# Table of volume per atom and elastic constant C13 for crystals that contain platinum

The table lists 10 crystals that contain platinum. For each one it gives the volume per atom and elastic constant C13. All values were calculated with MACE-MPA-0 in MACE.

```
crystal      structure  volume per atom (Å³)  C13 (GPa)
CuPtS2           P-3m1                16.044       79.7
Al4CuPt         P4/mmm                17.109       79.8
Fe2Co3Pt3          R3m                13.389      115.9
Co3Pt2Si10        C2/m                14.277      139.1
Co5Pt3SiGe3       P3m1                13.258      144.2
Co8Pt           I4/mmm                11.546      157.7
FeNi2Pt2          R-3m                13.410      157.7
Al2NiPtRu         I4mm                13.702      161.4
Co3Ni3PtW        P-4m2                11.998      163.6
Co3NiPtRu5        P4mm                12.917      210.3
```

The volume per atom spans from 11.546 Å³ for Co8Pt to 17.109 Å³ for Al4CuPt. As a rule, a higher elastic constant C13 comes with a smaller volume per atom. There may be exceptions. Not all crystals follow it. Al2NiPtRu has a higher elastic constant C13 than Co5Pt3SiGe3, 161.4 GPa versus 144.2 GPa. Its volume per atom, however, is larger: 13.702 Å³ versus 13.258 Å³. Of the crystals listed, 6 contain cobalt. Their volume per atom averages 12.897 Å³, against 15.066 Å³ for the others.